# Table of density of states near the Fermi level and Fermi velocity for crystals of space group R-3m

For 14 crystals of space group R-3m, I calculated the density of states near the Fermi level and Fermi velocity with revTPSS as implemented in VASP. The results are collected in the following table. Prior to these calculations, the crystal structures were relaxed with r2SCAN. Unlike the other columns, the mean atomic mass was not calculated but obtained from the formula.

```
crystal	mean atomic mass (u)	DOS within 0.2 eV of the Fermi level (states/eV per atom)	mean Fermi velocity (×10⁵ m/s)
V2SiC	35.5	0.960	2.827
VGaO2	38.2	0.657	3.012
Nb2SiC	56.5	0.646	4.458
Mo2SiC	58.0	0.772	3.924
NbMoSi2	61.3	0.879	3.969
TiMo	71.9	1.235	4.130
Ga2TeS	74.8	0.436	8.231
TaNbSi2	82.5	0.632	4.979
NbWSi2	83.2	0.746	4.744
GaInAs2	83.6	0.549	7.695
Ta2SiC	100.5	0.649	5.240
CuIr	127.9	1.168	3.713
AuBiSe2	141.0	0.225	6.072
HgPbTe2	165.7	0.342	6.144
```

There is a general tendency for the Fermi velocity to be lower when the density of states near the Fermi level is higher. This does not hold for TiMo and VGaO2. Although the density of states near the Fermi level of TiMo is higher (1.235 states/eV per atom compared with 0.657 states/eV per atom), its Fermi velocity of 4.130 ×10⁵ m/s is higher than the 3.012 ×10⁵ m/s of VGaO2. Separating the 3 crystals that contain gallium from the rest gives mean Fermi velocities of 6.313 ×10⁵ m/s and 4.564 ×10⁵ m/s, respectively. Ga2TeS has the highest Fermi velocity in the table, at 8.231 ×10⁵ m/s, while the lowest Fermi velocity, 2.827 ×10⁵ m/s, belongs to V2SiC. Although their densities of states near the Fermi level are almost equal, at 0.657 states/eV per atom for VGaO2 and 0.649 states/eV per atom for Ta2SiC, the Fermi velocity differs clearly: 3.012 ×10⁵ m/s against 5.240 ×10⁵ m/s.